**Calculated maximum atomic spin moment and gap between filled and empty levels for point defects in crystals that contain tin**

I ran HSE06 calculations in VASP 6.6.1 on 11 point defects in crystals that contain tin, and the table below collects their maximum atomic spin moment and gap between filled and empty levels. All calculations start from structures relaxed with PBE+D3(BJ).

```
crystal,crystal structure,defect,max. spin moment of an atom (μB),gap between filled and empty levels (eV)
HfSnS4,P-3m1,11.1% Sb,0.152,0.0
HfSnSe3S,P3m1,"As-doped, cell of 24 atoms",0.203,0.0
Sn3SeS5,P3m1,"P-doped, cell of 36 atoms",0.227,0.0
Sn3Se2S4,P-3m1,"P-doped, cell of 36 atoms",0.230,0.0
ZrHfSnSe6,P3m1,"As-doped, cell of 36 atoms",0.244,0.0
SnSeS,P3m1,"16.7% P, +0.75% biaxial strain in the (0001) plane",0.255,0.3
Sn4SeS7,Pm,"As-doped, cell of 24 atoms",0.283,0.0
ZrSnS4,P3m1,2.78% Sb,0.285,0.4
SnS2,CdI2 type,"Sn vacancy, cell of 26 atoms",0.319,1.5
Sn2Se3S,P3m1,"N-doped, cell of 24 atoms",0.535,0.4
TiSnSeS3,P3m1,"Sn-on-Se antisite, cell of 24 atoms",0.644,0.3
```

The largest maximum atomic spin moment in the table belongs to the Sn-on-Se antisite in TiSnSeS3, at 0.644 μB, and the smallest to HfSnS4 with 11.1% Sb, at 0.152 μB. Crystals with a larger gap between filled and empty levels mostly have a larger maximum atomic spin moment as well, though not in every case. Compare ZrSnS4 with 2.78% Sb with the Sn-on-Se antisite in TiSnSeS3: ZrSnS4 with 2.78% Sb has the larger gap between filled and empty levels (0.4 eV versus 0.3 eV), but a maximum atomic spin moment (0.285 μB) that is smaller than that of the Sn-on-Se antisite in TiSnSeS3 (0.644 μB).